For 13 crystals of space group P-1, the band gap, mean nearest-neighbour distance and effective electron mass listed here come from calculations with r2SCAN+D3(BJ), carried out in VASP. One column stands apart: the mean atomic mass is read off the formula, not obtained from the calculations.

<table>
<tr><th>crystal</th><th>band gap (eV)</th><th>mean atomic mass (u)</th><th>mean nearest-neighbour distance (Å)</th><th>electron mass (mₑ)</th></tr>
<tr><td>P3H5O10</td><td>6.49</td><td>14.33</td><td>1.2388</td><td>0.5</td></tr>
<tr><td>AsP2H5O10</td><td>5.05</td><td>16.77</td><td>1.2473</td><td>0.9</td></tr>
<tr><td>As2PH5O10</td><td>4.52</td><td>19.21</td><td>1.2989</td><td>0.6</td></tr>
<tr><td>Al2Ge4O11</td><td>2.89</td><td>30.62</td><td>1.7370</td><td>0.4</td></tr>
<tr><td>Ga2Ge4O11</td><td>2.55</td><td>35.64</td><td>1.7493</td><td>0.4</td></tr>
<tr><td>In2Ge4O11</td><td>1.58</td><td>40.95</td><td>1.7836</td><td>0.3</td></tr>
<tr><td>Sn3Se2S4</td><td>1.39</td><td>71.37</td><td>2.5940</td><td>0.4</td></tr>
<tr><td>Hg4Se3S</td><td>1.30</td><td>133.92</td><td>2.4565</td><td>0.3</td></tr>
<tr><td>Bi6Te3Se4S2</td><td>1.17</td><td>134.45</td><td>2.8705</td><td>0.2</td></tr>
<tr><td>MoTe4Br</td><td>0.96</td><td>114.38</td><td>2.7569</td><td>0.4</td></tr>
<tr><td>Bi4Sb2Te3Se4S2</td><td>0.92</td><td>122.82</td><td>2.8029</td><td>0.2</td></tr>
<tr><td>ZrHf3Se8</td><td>0.74</td><td>104.87</td><td>2.6632</td><td>0.5</td></tr>
<tr><td>TeH2C6S2I2</td><td>0.65</td><td>39.97</td><td>1.5168</td><td>0.6</td></tr>
</table>

At one end of the range stands P3H5O10, whose band gap of 6.49 eV is the largest here. At the other end is TeH2C6S2I2, with 0.65 eV. There is a general trend linking the two properties. Crystals whose mean atomic mass is higher mostly have a band gap that is smaller.

Not every crystal follows suit. Although Hg4Se3S exceeds TeH2C6S2I2 in mean atomic mass, with 133.92 u against 39.97 u, its band gap of 1.30 eV is larger than that of TeH2C6S2I2, which is 0.65 eV. The same kind of departure appears for Bi6Te3Se4S2 and ZrHf3Se8. Here Bi6Te3Se4S2 is the crystal with the higher mean atomic mass, at 134.45 u rather than 104.87 u, but its band gap, 1.17 eV, is larger than the 0.74 eV of ZrHf3Se8. Replacing a single element with the next one down its group of the periodic table lowers the band gap at every step: Al2Ge4O11 2.89 eV, Ga2Ge4O11 2.55 eV, In2Ge4O11 1.58 eV. Taken as a group, the 3 crystals that contain phosphorus reach an average band gap of 5.35 eV, whereas the rest average 1.42 eV.